The table lists the gap between filled and empty levels and maximum atomic spin moment of 12 copper-doped crystals, calculated with r2SCAN in GPAW 26.7.0.

| crystal | crystal structure | defect | gap between filled and empty levels (eV) | max. spin moment of an atom (μB) |
|---|---|---|---|---|
| CsMnF3 | cubic perovskite | Cu-doped, cell of 30 atoms | 0.00 | 4.49 |
| CrAgSe2 | R3m | Cu-doped, cell of 28 atoms | 0.49 | 2.93 |
| BeF2 | P6_222 | Cu-doped, cell of 27 atoms | 2.41 | 0.79 |
| MgZnGeO4 | Imma | Cu-doped, cell of 28 atoms | 0.25 | 0.69 |
| Zn2Co3O8 | P6_3mc | Cu-doped, cell of 26 atoms | 0.00 | 0.69 |
| MgZn3O4 | P3m1 | Cu-doped, cell of 32 atoms | 0.42 | 0.68 |
| Zn3CdO4 | Pm | Cu-doped, cell of 32 atoms | 0.39 | 0.66 |
| ZnCdSiGeO6 | R3 | Cu-doped, cell of 40 atoms | 0.00 | 0.66 |
| Ba2MgWO6 | Fm-3m | Cu-doped, cell of 40 atoms | 0.00 | 0.66 |
| Cd2SnO4 | Pbam | Cu-doped, cell of 28 atoms | 0.80 | 0.64 |
| MgZn2O3 | P3m1 | Cu-doped, cell of 24 atoms | 0.00 | 0.62 |
| ZrHf3O8 | I-42m | Cu-doped, cell of 24 atoms | 0.30 | 0.40 |

Averaged over the 9 entries that contain oxygen, the gap between filled and empty levels is 0.24 eV. For the rest it is 0.97 eV. In this table, gap between filled and empty levels and maximum atomic spin moment show no clear relation.